# Table of net spin moment per atom and density of states near the Fermi level for single layers

The table lists the net spin moment per atom and density of states near the Fermi level of 14 single layers, as calculated with LDA in SIESTA. The calculations were performed on structures relaxed in advance with PBE+D3(BJ).

\begin{tabular}{lrr}
\hline
crystal & net moment per atom (μB) & DOS within 0.2 eV of the Fermi level (states/eV per atom) \\
\hline
ScCuAsCl & 0.00 & 1.00 \\
VBrO & 0.67 & 0.86 \\
NbVS4 & 0.13 & 0.86 \\
CrCo3O8 & 0.22 & 0.83 \\
MgCuBr3Cl & 0.00 & 0.78 \\
VMn2SbTe5 & 1.27 & 0.70 \\
ZrHfVSe6 & 0.19 & 0.69 \\
NiPS3 & 0.00 & 0.64 \\
Ni3CuI8 & 0.45 & 0.60 \\
HfVTe4 & 0.24 & 0.59 \\
HfVS4 & 0.17 & 0.53 \\
HfVSe4 & 0.19 & 0.51 \\
NaTiWO4 & 0.08 & 0.51 \\
VPt3Se8 & 0.08 & 0.31 \\
\hline
\end{tabular}

No clear relation between the density of states near the Fermi level and the net spin moment per atom is seen in this table. Values of net spin moment per atom of 1.27 μB for VMn2SbTe5 and 0.19 μB for ZrHfVSe6 are found, despite nearly equal values of density of states near the Fermi level of 0.70 states/eV per atom and 0.69 states/eV per atom.